Computed distance to the site's neighbours and change in volume per atom of indium-doped crystals

I calculated the distance to the site's neighbours and change in volume per atom of 18 indium-doped crystals with r2SCAN, using VASP, and collected the results in the following table.

```
crystal     crystal structure                      defect  mean distance to neighbours (Å)  change in volume (%)
Si3Ge3N8                   R3  In-doped, cell of 28 atoms                           2.0639                 3.596
AlAgO2               P6_3/mmc  In-doped, cell of 32 atoms                           2.1004                 4.205
MgZnO2                   P3m1  In-doped, cell of 36 atoms                           2.1054                 2.550
BaSrTi2O6                Amm2  In-doped, cell of 30 atoms                           2.1241                 3.207
Al5B2As5P2                R3m  In-doped, cell of 42 atoms                           2.5459                 1.133
Cd6TeSeS4                P3m1  In-doped, cell of 36 atoms                           2.5652                 1.014
Al2GaAs3                 Imm2  In-doped, cell of 30 atoms                           2.6067                 1.415
BaSi2                  P4_332  In-doped, cell of 24 atoms                           2.6510                 2.493
ReMoTe2S2                Imm2  In-doped, cell of 24 atoms                           2.6620                 6.067
AlRu2Mo               Heusler  In-doped, cell of 32 atoms                           2.7139                 1.401
Cd6TeSe5                 P3m1  In-doped, cell of 36 atoms                           2.7276                 0.990
CdHgTeSe                 P3m1  In-doped, cell of 36 atoms                           2.7590                 0.779
Si                   I4_1/amd  In-doped, cell of 48 atoms                           2.8090                 1.821
TaPbS2               P6_3/mmc  In-doped, cell of 32 atoms                           2.9257                -0.079
Nb3Ge                   Pm-3n  In-doped, cell of 32 atoms                           2.9602                 1.239
Nb3Al                   Pm-3n  In-doped, cell of 32 atoms                           2.9722                 0.947
Mg3Sb2                  P-3m1  In-doped, cell of 45 atoms                           3.0423                 0.488
Li5Tl2                   R-3m  In-doped, cell of 28 atoms                           3.0641                -0.153
```

- In-doped ReMoTe2S2 came out with the largest change in volume per atom, 6.067 %, and In-doped Li5Tl2 with the smallest change in volume per atom, -0.153 %.
- Crystals with a larger change in volume per atom tended to have a smaller distance to the site's neighbours.
- An exception to this was In-doped Si: its change in volume per atom (1.821 %) was larger than that of In-doped Cd6TeSeS4 (1.014 %), but its distance to the site's neighbours (2.8090 Å) was larger than that of In-doped Cd6TeSeS4 (2.5652 Å).
- Averaged over the 3 crystals that contain oxygen, the change in volume per atom was 3.321 %. For the other crystals it was 1.543 %.